Calculated volume per atom and density for crystals with the zinc-blende structure

We calculated volume per atom and density for 13 crystals with the zinc-blende structure with PBE, using VASP 6.6.1. The table gives the results. Unlike the other columns, the mean atomic mass comes from the formula alone.

```
crystal,volume per atom (Å³),density (g/cm³),mean atomic mass (u)
AuBi,33.6,10.03,203
CsPt,48.6,5.60,164
AuSb,30.0,8.83,159
CsW,33.7,7.79,158
WTe,28.4,9.10,156
TaSb,20.6,12.21,151
AuAs,24.9,9.07,136
PtGe,22.1,10.06,134
CsI,83.5,2.58,130
OsO,12.5,13.70,103
CoSn,23.5,6.27,89
CuSi,18.9,4.04,46
CoC,9.7,6.07,35
```

Of the crystals listed, CsI has the largest volume per atom (83.5 Å³) and CoC the smallest volume per atom (9.7 Å³). In most cases, the volume per atom increases as the mean atomic mass does. AuSb departs from this. Its mean atomic mass is higher than that of CsI (159 u against 130 u), yet its volume per atom is smaller (30.0 Å³ against 83.5 Å³).